# Calculated ionisation energy, minimum direct gap and electron affinity of films that contain indium

The values in the table were not taken from experiment but calculated with PBE+rVV10L in VASP: they gave the ionisation energy, minimum direct gap and electron affinity of 8 films that contain indium. We took the crystal structures as previously relaxed with PBEsol.

| crystal | crystal structure | film | ionisation energy (eV) | minimum direct gap (eV) | electron affinity (eV) |
|---|---|---|---|---|---|
| YIn2N3(010) | Immm | 4.8 Å | 4.080 | 0.5 | 3.6 |
| LiInO2(100) | I4_1/amd | 6.5 Å | 5.464 | 2.1 | 3.6 |
| ScAlIn2N4(010) | – | 8 Å, N at the surface | 4.899 | 1.2 | 3.7 |
| AlGaInAs3(010) | Imm2 | 8.2 Å | 5.021 | 1.2 | 4.1 |
| InP(10-10) | wurtzite | 14.4 Å | 5.141 | 1.0 | 4.2 |
| InAlN2(110) | I-42d | 6.6 Å | 5.287 | 1.3 | 4.3 |
| ScGa2InO6(10-10) | P-3m1 | 5.7 Å | 6.689 | 2.2 | 4.6 |
| InN(11-20) | wurtzite | 7.1 Å | 5.393 | 0.7 | 4.9 |

When the crystals were compared by ionisation energy and by minimum direct gap, a higher ionisation energy was mostly matched by a larger minimum direct gap. One exception was InN(11-20). Its ionisation energy of 5.393 eV was higher than the 4.899 eV of ScAlIn2N4(010), but its minimum direct gap of 0.7 eV was smaller than the 1.2 eV of ScAlIn2N4(010). Taking only the 4 crystals that contain nitrogen, we obtained a mean minimum direct gap of 0.9 eV, compared with 1.6 eV for all others. At one end of the range stood ScGa2InO6(10-10), with a minimum direct gap of 2.2 eV, the largest minimum direct gap in the table. At the other end stood YIn2N3(010), with 0.5 eV.